Calculated values of outward shift of the neighbours, defect formation energy and density of states near the Fermi level for 15 point defects in crystals that contain zirconium follow. Method: r2SCAN. Program: unnamed code.

| crystal | crystal structure | defect | mean outward shift of neighbours (Å) | defect formation energy (eV) | DOS within 0.4 eV of the Fermi level (states/eV per atom) |
|---|---|---|---|---|---|
| Zr4O | R-3 | O vacancy (site 2 of 2), cell of 29 atoms | 0.01 | 0.04 | 0.668 |
| ZrTiSi4 | F222 | Si vacancy (next to 9 Si, 2 Ti and 3 Zr), cell of 35 atoms | -0.01 | 2.26 | 0.399 |
| ZrTi7N4 | Amm2 | N vacancy (site 1 of 3), cell of 23 atoms | 0.03 | 4.60 | 0.578 |
| ZrRu | CsCl type | Zr-on-Ru antisite, cell of 32 atoms | 0.06 | 1.31 | 0.455 |
| Zr2HfN3 | Cm | N vacancy (site 1 of 6), cell of 35 atoms | 0.03 | 3.69 | 0.275 |
| Zr6CN3 | R3 | C-on-N antisite (site 3 of 3), cell of 30 atoms | 0.02 | 2.05 | 0.548 |
| Zr2Nb3SiCN3 | Cm | Nb vacancy (5-fold site), cell of 29 atoms | 0.08 | 1.19 | 0.330 |
| Zr2Al3Au | R-3m | Al vacancy, cell of 47 atoms | -0.07 | 2.82 | 0.713 |
| ZrTiSi2 | Pmc2_1 | Zr-on-Ti antisite, cell of 32 atoms | 0.05 | -0.41 | 0.334 |
| ZrHfAl4C5 | R3m | Al vacancy (site 1 of 4), cell of 32 atoms | 0.05 | 6.70 | 0.248 |
| Ba2ZrNbO6 | P4/mmm | Ba vacancy, cell of 29 atoms | 0.08 | 3.02 | 0.085 |
| Zr2WSi2 | P4/mbm | Si vacancy, cell of 29 atoms | -0.03 | 3.62 | 0.420 |
| Zr2InC | P6_3/mmc | C vacancy, cell of 31 atoms | 0.08 | 3.48 | 0.372 |
| Zr2CN | P4/mmm | C vacancy, cell of 31 atoms | 0.09 | 1.63 | 0.255 |
| ZrHfSbAs | P6_3mc | Sb-on-As antisite, cell of 32 atoms | 0.14 | 1.61 | 0.303 |

- Where the outward shift of the neighbours is larger, the density of states near the Fermi level is usually lower.
- The C vacancy in Zr2InC runs against this: its outward shift of the neighbours is larger than that of the N vacancy in Zr2HfN3 (0.08 Å against 0.03 Å), yet its density of states near the Fermi level is higher (0.372 states/eV per atom against 0.275 states/eV per atom).
- The same holds for the N vacancy in ZrTi7N4 against the Si vacancy in ZrTiSi4: outward shift of the neighbours 0.03 Å against -0.01 Å, hence larger for the N vacancy in ZrTi7N4, while the density of states near the Fermi level of the N vacancy in ZrTi7N4 (0.578 states/eV per atom) is higher than the 0.399 states/eV per atom of the Si vacancy in ZrTiSi4.

Neutral defects only. The reference for exchanged atoms is the pure elements.